## Electron affinity and minimum direct gap of films that contain oxygen

The table lists electron affinity and minimum direct gap for 15 films that contain oxygen, calculated with HSE06@PBE in GPAW. Relaxation of the structures was done earlier, with PBE.

| crystal | crystal structure | film | electron affinity (eV) | minimum direct gap (eV) |
|---|---|---|---|---|
| ZnCdO2(11-20) | P3m1 | 5.2 Å | 4.628 | 2.469 |
| Ga2O3(001) | C2/m | 11.4 Å | 5.565 | 2.632 |
| MgZnO2(10-10) | R-3m | 3.5 Å | 3.833 | 2.951 |
| ZnO(110) | zinc blende | 4.9 Å | 4.279 | 3.131 |
| HfSnO4(001) | P2/c | 5.3 Å | 3.544 | 3.720 |
| ZrSO(001) | P2_13 | 5.7 Å | 2.654 | 3.721 |
| LuYO3(11-20) | P3m1 | 5.4 Å | 1.506 | 3.978 |
| NaNO2(010) | Imm2 | 11.0 Å | 3.597 | 4.004 |
| TeO2(001) | P2_12_12_1 | 13.2 Å | 3.595 | 4.249 |
| Al2O3(001) | C2/m | 22.0 Å | 3.291 | 4.624 |
| ZrHf3O8(010) | Cmmm | 10.4 Å | 3.581 | 4.727 |
| PbCO3(001) | Pnma | 17.1 Å | 2.314 | 4.960 |
| Y2Si2O7(110) | C2/m | 5.4 Å | 2.066 | 5.379 |
| MgSiO3(100) | C2/m | 6.3 Å | 2.506 | 6.720 |
| LiBO2(110) | I-42d | 6.0 Å | 0.865 | 7.267 |

A larger electron affinity generally goes with a smaller minimum direct gap here, though not in every case. One exception: the electron affinity of ZrHf3O8(010) is larger than that of LuYO3(11-20), 3.581 eV against 1.506 eV, yet its minimum direct gap, 4.727 eV, is larger than 3.978 eV.